Minimum direct gap and effective hole mass across crystals that contain germanium

The table below lists the minimum direct gap and effective hole mass of 10 crystals that contain germanium, calculated with rev-vdW-DF2 in VASP.

\begin{tabular}{lrrr}
\hline
crystal & structure & minimum direct gap (eV) & hole mass (mₑ) \\
\hline
TlGeF3 & P2\_1/m & 3.5 & 1.253 \\
GeO & P4/nmm & 1.9 & 1.349 \\
Ge3Cl8 & P2\_1/c & 1.6 & 1.483 \\
ZnGe2O3 & P4mm & 1.5 & 0.965 \\
SrGeS2 & Pmc2\_1 & 1.0 & 0.475 \\
Ge2SbSe2I3 & Cmcm & 0.9 & 1.487 \\
ScGeBi3Te7 & P3m1 & 0.7 & 0.175 \\
Ge4Te3Se & Pm & 0.5 & 0.144 \\
GeBi2Te4 & R-3m & 0.5 & 0.091 \\
Ge8Te4Se3S & Pm & 0.4 & 0.274 \\
\hline
\end{tabular}

Crystals with a larger effective hole mass tend to have a larger minimum direct gap as well, though not without exceptions. The trend has exceptions. Ge2SbSe2I3 has a larger effective hole mass than TlGeF3 (1.487 mₑ against 1.253 mₑ), yet its minimum direct gap, 0.9 eV, is smaller than that of TlGeF3, 3.5 eV. Among the crystals that contain tellurium, 4 in number, the mean minimum direct gap is 0.5 eV, against 1.7 eV among the others. The minimum direct gap ranges from 0.4 eV for Ge8Te4Se3S to 3.5 eV for TlGeF3.